For 8 crystals of the Cu3Au type, we calculated the elastic constant C12, elastic constant C11 and density with PW91, using GPAW. The results are collected in the table.

```
crystal  C12 (GPa)  C11 (GPa)  density (g/cm³)
YPt3         135.0        239           15.975
PtMo3        216.9        346           12.858
YPb3          48.1         55           10.132
NiMo3        216.3        287            9.927
LuAl3         38.7        159            5.766
Al3Rh        101.4        199            5.217
ScAl3         41.4        173            3.015
LiAl3         33.0        121            2.219
```

The density ranges from 2.219 g/cm³ for LiAl3 to 15.975 g/cm³ for YPt3. The elastic constant C12 and the density tend to move together in this table, although not every pair of crystals follows the pattern. One exception is PtMo3, whose elastic constant C12 of 216.9 GPa is higher than the 135.0 GPa of YPt3, whilst its density, 12.858 g/cm³, is lower than 15.975 g/cm³. On average, the density is 4.054 g/cm³ for the 4 crystals that contain aluminium. For the remaining crystals it is 12.223 g/cm³.